Listed are 13 point defects in crystals that contain iron with their density of states near the Fermi level and maximum atomic spin moment, each calculated with PBE in GPAW. Structural relaxation had been carried out separately, with PBEsol.

| crystal | crystal structure | defect | DOS within 0.4 eV of the Fermi level (states/eV per atom) | max. spin moment of an atom (μB) |
|---|---|---|---|---|
| Fe2CoNiB4 | Pm | 25% Cu | 0.5 | 0.00 |
| Mn3Fe3Si2 | P-6m2 | 25% Ga | 1.0 | 1.50 |
| FeB | Cmcm | 25% Cr | 0.7 | 1.50 |
| GaFe6Bi | P-6m2 | Cu-doped, cell of 24 atoms | 0.8 | 2.23 |
| Fe | bcc | 6.25% Mn | 1.0 | 2.31 |
| Fe7Co | Im-3m | Co vacancy, cell of 31 atoms | 0.9 | 2.33 |
| FeCo4Ni | P3m1 | 6.25% Ga, +1% biaxial strain in the (0001) plane | 1.1 | 2.36 |
| Fe3Sn | Fm-3m | Fe-on-Sn antisite, cell of 32 atoms | 0.9 | 2.55 |
| Fe2Co3Ni3 | Fmmm | 16.7% Al | 0.9 | 2.60 |
| FeNi3 | Cmmm | 16.7% Cu | 1.0 | 2.66 |
| Fe2Co3Ag3 | P4mm | 25% Ni | 0.8 | 2.82 |
| FeCoNiPd | Pmmm | 25% Ag | 0.9 | 2.87 |
| AlFeCu3Pd3 | P-4m2 | 16.7% Ga | 0.6 | 2.99 |

In this table, the maximum atomic spin moment and the density of states near the Fermi level show no clear connection. No crystal in the table exceeds the maximum atomic spin moment of AlFeCu3Pd3 with 16.7% Ga (2.99 μB), and none falls below that of Fe2CoNiB4 with 25% Cu (0.00 μB).